Here are the mean nearest-neighbour distance and formation energy of 8 crystals that contain zinc, as obtained from PBEsol calculations with GPAW 26.7.0.

| crystal | mean nearest-neighbour distance (Å) | formation energy (eV/atom) |
|---|---|---|
| Ca4Mg7Zn (Amm2) | 3.134 | −0.12 |
| Nb4Zn3Al6Si3 (Pmm2) | 2.623 | −0.36 |
| MgZnNi (Imma) | 2.557 | −0.27 |
| Mn2ZnSe4 (spinel) | 2.452 | −0.43 |
| ScZnCdCuS4 (I-4) | 2.347 | −0.94 |
| ZnP2 (P4_32_12) | 2.229 | −0.25 |
| ZnCd2O3 (C2/m) | 2.093 | −0.90 |
| Zn3P2O8 (P2_1/c) | 1.648 | −1.94 |

There is a tendency for the mean nearest-neighbour distance to be larger where the formation energy is higher. The trend breaks for ZnP2 and Nb4Zn3Al6Si3. Although ZnP2 has the higher formation energy of the two (−0.25 eV/atom and −0.36 eV/atom), its mean nearest-neighbour distance is smaller, at 2.229 Å against 2.623 Å. Of all entries, Ca4Mg7Zn has the largest mean nearest-neighbour distance (3.134 Å), while the mean nearest-neighbour distance of Zn3P2O8 is smallest (1.648 Å).